This table contains 18 sheets that contain hafnium with their minimum direct gap, electron affinity and ionisation energy, calculated with HSE06@PBE in GPAW 26.7.0. Before the property calculations, each structure was relaxed with PBE+D3(BJ).

| crystal | form | minimum direct gap (eV) | electron affinity (eV) | ionisation energy (eV) |
|---|---|---|---|---|
| HfO2 | 3 layers | 6.69 | 2.61 | 9.1 |
| ZrHfO4 | 2 layers | 6.42 | 2.74 | 9.0 |
| HfBrN | 2 layers | 3.35 | 3.46 | 6.8 |
| HfS3 | single layer | 2.08 | 4.44 | 6.5 |
| HfSe2 | 2 layers | 2.37 | 4.67 | 5.9 |
| Hf3Se5S | 2 layers | 1.51 | 4.71 | 6.0 |
| Hf3SeS5 | single layer | 2.05 | 4.73 | 6.6 |
| ZrHf3Se8 | 2 layers | 1.17 | 4.75 | 5.9 |
| ZrHf2Se3S3 | 3 layers | 1.61 | 4.76 | 6.2 |
| Hf2Se3S | 3 layers | 1.34 | 4.77 | 6.0 |
| ZrHf2SeS5 | 2 layers | 1.94 | 4.83 | 6.6 |
| ZrHf3S8 | 2 layers | 2.05 | 4.84 | 6.9 |
| Zr3HfSe8 | 3 layers | 1.05 | 4.85 | 5.9 |
| HfS2 | 4 layers | 2.88 | 4.86 | 6.8 |
| Zr3HfS8 | 2 layers | 1.99 | 4.92 | 6.9 |
| HfPtS4 | 3 layers | 1.92 | 4.95 | 6.4 |
| ZrHfS4 | 3 layers | 1.96 | 4.96 | 6.9 |
| HfSn2Se6 | single layer | 1.55 | 5.30 | 6.3 |

The largest value of minimum direct gap belongs to HfO2 (6.69 eV), the smallest to Zr3HfSe8 (1.05 eV). Crystals with a higher ionisation energy tend to have a larger minimum direct gap. ZrHf2SeS5 departs from the tendency relative to HfSe2: ionisation energy 6.6 eV against 5.9 eV, minimum direct gap 1.94 eV against 2.37 eV. Its minimum direct gap is thus smaller although its ionisation energy is higher. Likewise, ZrHfS4 (ionisation energy 6.9 eV, minimum direct gap 1.96 eV) and HfS3 (ionisation energy 6.5 eV, minimum direct gap 2.08 eV) do not follow the tendency: ZrHfS4 has the higher ionisation energy, but its minimum direct gap is smaller. Mean minimum direct gap: 1.62 eV for the 9 crystals that contain selenium, 3.26 eV for the rest.